For 16 crystals of two elements, the formation energy and volume per atom were computed with MACE-MPA-0 using MACE, and the results are given in the table.

```
crystal             formation energy (eV/atom)  volume per atom (Å³)
FeB (I4_1/amd)                           -0.38                 7.785
SrSn4 (Cmcm)                             -0.33                29.338
BaSi2 (R-3m)                             -0.28                26.357
Hf3Ge2 (P4/mbm)                          -0.71                18.678
TcO2 (I4_1/amd)                          -1.38                12.458
Fe5Ni (P-3m1)                             0.09                11.764
Al3Co2 (P-3m1)                           -0.46                13.694
MoC (P6_3mc)                              0.33                11.828
TiO2 (rutile)                            -3.18                10.680
GaNi2 (P6_3/mmc)                         -0.32                11.888
NiCu (P-3m1)                              0.02                11.364
HgTe (zinc blende)                       -0.19                37.068
GeO2 (I4_1/amd)                          -1.73                10.844
HfMo (Cmmm)                               0.06                18.360
SnO2 (I4/m)                              -1.75                15.592
Pb2O3 (P2_1/c)                           -1.13                16.398
```

No clear relation between the volume per atom and the formation energy is apparent in this table. At 37.068 Å³, HgTe has the largest volume per atom in the table, and FeB, at 7.785 Å³, has the smallest.